Results for crystals of the Cu3Au type that contain aluminium: Drude plasma energy, lattice parameter a and Poisson's ratio

Here we report calculated Drude plasma energy, lattice parameter a and Poisson's ratio for 7 crystals of the Cu3Au type that contain aluminium. All values come from PBEsol calculations run in the unnamed code.

```
crystal  Drude plasma energy (eV)  a (Å)  Poisson's ratio
LuAl3                       6.117   4.14             0.18
YAl3                        5.811   4.22             0.18
ScAl3                       5.751   4.07             0.18
TiAl3                       5.996   3.95             0.23
ZrAl3                       6.728   4.07             0.23
LiAl3                       8.688   4.00             0.23
Al3Rh                       5.679   3.84             0.34
```

YAl3 has the largest lattice parameter a in the table, at 4.22 Å, and Al3Rh has the smallest lattice parameter a, at 3.84 Å. The Poisson's ratio and the lattice parameter a largely run against each other here: a higher Poisson's ratio usually comes with a smaller lattice parameter a.